# Calculation of maximum gap near the Fermi level, defect formation energy and outward shift of the neighbours for point defects in crystals that contain oxygen

For 10 point defects in crystals that contain oxygen, the maximum gap near the Fermi level, defect formation energy and outward shift of the neighbours were calculated with PBE using VASP, and the values are given below.

| crystal | crystal structure | defect | max. gap near the Fermi level (eV) | defect formation energy (eV) | mean outward shift of neighbours (Å) |
|---|---|---|---|---|---|
| ZrHf2TiO8 | I-42m | Hf vacancy, cell of 23 atoms | 2.727 | 14.641 | 0.365 |
| Zr2SiGeO8 | I-4 | Ge-on-Zr antisite (site 2 of 2), cell of 24 atoms | 1.582 | 8.304 | -0.033 |
| LiTi2BiO6 | Pmm2 | O vacancy (next to 2 Ti), cell of 29 atoms | 1.387 | 4.429 | 0.045 |
| SiGe3O8 | Immm | O vacancy (site 3 of 3), cell of 35 atoms | 1.490 | 4.285 | -0.069 |
| NaCuO | I4/mmm | O vacancy, cell of 35 atoms | 1.429 | 3.933 | -0.091 |
| RbNbO3 | P4mm | Rb vacancy, cell of 29 atoms | 1.803 | 3.607 | 0.078 |
| SiGeO4 | Cmmm | Ge-on-Si antisite, cell of 24 atoms | 2.602 | 3.087 | 0.070 |
| Mg3Zn2CdO6 | P3m1 | Zn-on-Mg antisite (site 2 of 3), cell of 36 atoms | 0.949 | 2.468 | 0.016 |
| CuAgO | Cmme | Ag vacancy, cell of 23 atoms | 0.448 | 0.450 | -0.099 |
| VBi2AsO8 | I-4 | V-on-Bi antisite (site 2 of 2), cell of 24 atoms | 1.066 | -0.295 | -0.047 |

A tendency is seen for the outward shift of the neighbours to rise with the maximum gap near the Fermi level: a larger maximum gap near the Fermi level mostly goes with a larger outward shift of the neighbours. One exception is given by the O vacancy in SiGe3O8, whose maximum gap near the Fermi level (1.490 eV) is larger than that of the Zn-on-Mg antisite in Mg3Zn2CdO6 (0.949 eV) while its outward shift of the neighbours (-0.069 Å) is smaller than that of the Zn-on-Mg antisite in Mg3Zn2CdO6 (0.016 Å). The smallest outward shift of the neighbours was calculated for the Ag vacancy in CuAgO and the largest for the Hf vacancy in ZrHf2TiO8, with values of -0.099 Å and 0.365 Å respectively. The defects are taken as neutral, and their energies refer to atoms exchanged with the pure elements.